The table below lists the change in volume per atom, density of states near the Fermi level and distance to the site's neighbours of 11 point defects in crystals that contain platinum, all of which were calculated with PBE in VASP 6.6.1.

```
crystal,crystal structure,defect,change in volume (%),DOS within 0.4 eV of the Fermi level (states/eV per atom),mean distance to neighbours (Å)
LaPt2SiGe,P4/nmm,12.5% Ir,-0.78,0.5,2.54
Pt2B,P6_3/mmc,6.25% Ir,-0.58,0.5,2.16
LaPt2Si2,P4/nmm,25% Ge,1.74,0.5,2.51
CoPtSi2,Pmc2_1,25% In,9.02,0.5,2.68
Cu3Pt,Cu3Au type,"Au-doped, cell of 32 atoms",1.56,0.4,2.70
Al4Ni3Pt,P4/mmm,8.33% Ag,2.31,0.4,2.60
InCuAgPt,Pmmm,12.5% Au,0.77,0.4,2.90
Pt4Si3Ge,Pm,"8.33% Bi, −3% biaxial strain in the (001) plane",3.77,0.3,2.87
Pt2SiGe,P2_1/m,12.5% As,0.53,0.3,2.75
PtIrSiGe,Pm,"25% Zn, −1.5% biaxial strain in the (001) plane",-0.28,0.3,2.69
SrPtSi,P2_13,25% Ca,-1.75,0.3,3.64
```

The largest distance to the site's neighbours in the table belongs to SrPtSi with 25% Ca (3.64 Å), and the smallest to Pt2B with 6.25% Ir (2.16 Å). Looking across the table, the distance to the site's neighbours and the density of states near the Fermi level mostly move in opposite directions, so that a larger distance to the site's neighbours usually comes with a lower density of states near the Fermi level. This tendency does not hold everywhere. InCuAgPt with 12.5% Au has a larger distance to the site's neighbours than PtIrSiGe with 25% Zn (2.90 Å against 2.69 Å), yet its density of states near the Fermi level of 0.4 states/eV per atom is higher than the 0.3 states/eV per atom of PtIrSiGe with 25% Zn. Although the distance to the site's neighbours of Au-doped Cu3Pt (2.70 Å) is very close to that of Pt2SiGe with 12.5% As (2.75 Å), the two differ clearly in density of states near the Fermi level, with 0.4 states/eV per atom against 0.3 states/eV per atom.